The following table covers 14 crystals of space group Cm. The effective hole mass and volume per atom given there were calculated in Quantum ESPRESSO 7.5 with PBEsol.

<table>
<tr><th>crystal</th><th>hole mass (mₑ)</th><th>volume per atom (Å³)</th></tr>
<tr><td>AlIn3N4</td><td>0.18</td><td>14.1</td></tr>
<tr><td>AlGa3AsP3</td><td>0.20</td><td>20.8</td></tr>
<tr><td>MgZnCd3Te5</td><td>0.20</td><td>32.8</td></tr>
<tr><td>Al2GaAs2P</td><td>0.22</td><td>22.0</td></tr>
<tr><td>Zn4Te3S</td><td>0.23</td><td>25.6</td></tr>
<tr><td>AlGa2In3N6</td><td>0.26</td><td>13.2</td></tr>
<tr><td>Al3AsP2</td><td>0.36</td><td>21.2</td></tr>
<tr><td>Sc5InN6</td><td>0.43</td><td>13.4</td></tr>
<tr><td>Y3Sc2GaN6</td><td>0.48</td><td>12.5</td></tr>
<tr><td>YSc2Al3N6</td><td>0.54</td><td>10.4</td></tr>
<tr><td>Y2Tl2TeS3</td><td>0.54</td><td>26.9</td></tr>
<tr><td>Y2Sc2AlN5</td><td>0.56</td><td>12.1</td></tr>
<tr><td>YSc4GaN6</td><td>0.62</td><td>11.5</td></tr>
<tr><td>Hf2Si3GeN8</td><td>0.93</td><td>10.5</td></tr>
</table>

Crystals with a larger volume per atom tend, on the whole, to have a smaller effective hole mass. This does not hold for Y2Tl2TeS3 and AlIn3N4. The volume per atom of Y2Tl2TeS3 is larger, at 26.9 Å³ against 14.1 Å³, but its effective hole mass is larger, at 0.54 mₑ against 0.18 mₑ. The volume per atom is 10.4 Å³ for YSc2Al3N6 and 10.5 Å³ for Hf2Si3GeN8, practically the same. The effective hole mass, by contrast, is 0.54 mₑ and 0.93 mₑ respectively.